Here the calculated minimum direct gap and effective hole mass are shown for 18 crystals that contain scandium. The values come from LAK calculations carried out in VASP. Before these calculations, the structures had been relaxed with a different method, PBE. No calculation is involved in the mean atomic mass, which is obtained from the formula.

```
crystal,minimum direct gap (eV),mean atomic mass (u),hole mass (mₑ)
LuScTa2O8 (Imm2),4.056,59.15,2.22
Sr2ScTaO6 (Pmm2),2.264,49.71,1.51
YScInN3 (P-3m1),1.573,48.45,0.46
ScInN2 (R-3m),3.142,46.95,0.45
ScTa2AlO8 (Imm2),3.426,46.82,2.09
LaScO3 (P3m1),4.203,46.37,1.94
Y3Sc4InN8 (Pm),1.095,42.09,0.49
LaYSc2O6 (R32),4.709,41.37,0.87
ScTiTaO6 (P4_2nm),2.910,41.09,2.21
YScN2 (I4_1/amd),0.678,40.47,0.39
Y2Sc3N5 (I4/mmm),0.719,38.27,0.38
La2ScAl3O9 (Cmmm),2.892,36.51,0.86
YScAlN3 (P3m1),2.191,33.81,0.46
Sc2GaN3 (Immm),2.358,33.61,0.48
LaScAl2O6 (P3m1),3.814,33.38,1.38
LaScAl2O6 (R32),4.426,33.38,1.06
Sc4Al2GaN7 (I4mm),0.951,28.68,0.39
ScAl3B2N6 (P3m1),3.635,19.30,0.79
```

The two ends of the effective hole mass column are LuScTa2O8, whose value of 2.22 mₑ is the largest, and Y2Sc3N5, whose value of 0.38 mₑ is the smallest. The effective hole mass mostly follows the minimum direct gap, so that a larger minimum direct gap tends to come with a larger effective hole mass.

ScTiTaO6 and LaYSc2O6 are one counterexample. The minimum direct gap of LaYSc2O6 (4.709 eV) is larger than that of ScTiTaO6 (2.910 eV), but the effective hole mass of LaYSc2O6 (0.87 mₑ) is smaller than that of ScTiTaO6 (2.21 mₑ). The 4 crystals that contain tantalum have a mean effective hole mass of 2.01 mₑ, against 0.74 mₑ for the rest. The crystals ScTiTaO6 and La2ScAl3O9 have nearly the same minimum direct gap, 2.910 eV and 2.892 eV, but clearly different values of the effective hole mass, 2.21 mₑ and 0.86 mₑ.